For 10 crystals of space group P3m1 we calculated shear modulus, minimum optical phonon frequency, minimum direct gap and elastic constant C12 with PBE, using Quantum ESPRESSO, and collected the results in the table.

| crystal | shear modulus (GPa) | min. optical phonon at Γ (cm⁻¹) | minimum direct gap (eV) | C12 (GPa) |
|---|---|---|---|---|
| MgZn2CdTe4 | 15.94 | 26.0 | 0.994 | 28 |
| Mg3Zn2CdSe6 | 18.03 | 25.4 | 1.202 | 35 |
| Mg3Se2S | 17.18 | 49.1 | 2.584 | 36 |
| MgZn2HgS4 | 22.46 | 29.5 | 0.965 | 45 |
| ZnBeS2 | 43.26 | 110.9 | 3.106 | 52 |
| LuYO3 | 39.62 | 115.4 | 4.382 | 143 |
| Mg3HgS4 | 17.90 | 33.4 | 1.234 | 45 |
| ScAlIn2N4 | 56.90 | 71.1 | 0.940 | 101 |
| Ca2Zn2SeS3 | 6.06 | 12.3 | 1.578 | 35 |
| LaLuSO2 | 16.54 | 45.6 | 2.880 | 58 |

No crystal here exceeds the elastic constant C12 of LuYO3, which is 143 GPa, and none falls below that of MgZn2CdTe4, which is 28 GPa. Crystals with a higher minimum optical phonon frequency mostly have a higher elastic constant C12 as well. MgZn2CdTe4 and Ca2Zn2SeS3 go against this. The minimum optical phonon frequency is 26.0 cm⁻¹ for MgZn2CdTe4 and 12.3 cm⁻¹ for Ca2Zn2SeS3, while the elastic constant C12 is 28 GPa for MgZn2CdTe4 and 35 GPa for Ca2Zn2SeS3, so MgZn2CdTe4 has the lower elastic constant C12 despite its higher minimum optical phonon frequency. For the 5 crystals that contain magnesium, the mean elastic constant C12 is 38 GPa. For all other crystals it is 78 GPa.